Values of elastic constant C12 and maximum zone-centre phonon frequency without LO shift in crystals of space group R-3m that contain iron

Calculations with SevenNet-0 in SevenNet supplied the elastic constant C12 and maximum zone-centre phonon frequency without LO shift of the 14 crystals of space group R-3m that contain iron shown in the table.

```
crystal,C12 (GPa),"max. phonon at Γ, no LO shift (cm⁻¹)"
Fe2CoNi,127.47,300.21
Fe2Co3Ni3,68.48,263.54
Fe2NiCu,110.70,262.75
Mn3Fe2Co3,25.95,228.93
Al2Fe5,85.81,372.62
Fe3Co3S8,96.02,377.88
FeNi2Pt,213.84,311.23
Fe2Co3Pt3,230.61,236.95
InFe2Co4Pb,157.58,207.02
Fe2NiRu,144.91,362.69
InFe2Co4Ge,171.07,235.31
FePd,40.11,239.57
Fe2NiPt,154.97,312.23
Fe2Co3Pd3,169.11,227.61
```

The elastic constant C12 ranges from 25.95 GPa for Mn3Fe2Co3 to 230.61 GPa for Fe2Co3Pt3. Across the table, the maximum zone-centre phonon frequency without LO shift and the elastic constant C12 vary without a recognizable connection.